The substitution energy and change in volume per atom of 13 zirconium-doped crystals were calculated with PBEsol in VASP, and the results are collected in the following table.

| crystal | crystal structure | defect | substitution energy (eV) | change in volume (%) |
|---|---|---|---|---|
| HfTa2Nb3N6 | Amm2 | Zr-doped, cell of 24 atoms | -1.1 | 0.97 |
| HfTaNb2C4 | P4/mmm | Zr-doped, cell of 32 atoms | -0.6 | 0.93 |
| LaAgPb5 | P4/mmm | Zr-doped, cell of 28 atoms | 2.4 | -1.46 |
| YSb | zinc blende | Zr-doped, cell of 32 atoms | 1.6 | -1.32 |
| Ti3TaSi4 | Pmmm | Zr-doped, cell of 32 atoms | 0.1 | 1.49 |
| Ti4C3N | Pm-3m | Zr-doped, cell of 32 atoms | 0.5 | 1.92 |
| Sc3In2N5 | C2/m | Zr-doped, cell of 30 atoms | -4.1 | -0.40 |
| Ta2O5 | Cmmm | Zr-doped, cell of 28 atoms | 0.7 | 1.47 |
| Cu2ZnSnS4 | I-42m | Zr-doped, cell of 32 atoms | -0.6 | 2.91 |
| HfTiCN | R3m | Zr-doped, cell of 28 atoms | 0.2 | 0.31 |
| Hf | hcp | Zr-doped, cell of 36 atoms | 0.0 | 0.13 |
| TaN | WC type | Zr-doped, cell of 36 atoms | -0.1 | 0.67 |
| TiAlCoAg | P4mm | Zr-doped, −3.6% biaxial strain in the (001) plane, cell of 32 atoms | 0.2 | 0.84 |

Neither a rising nor a falling trend of the substitution energy with the change in volume per atom can be identified in these data. The change in volume per atom ranges from -1.46 % for Zr-doped LaAgPb5 to 2.91 % for Zr-doped Cu2ZnSnS4.

All defects considered are neutral. Their energies are given for exchange of atoms with the pure elements.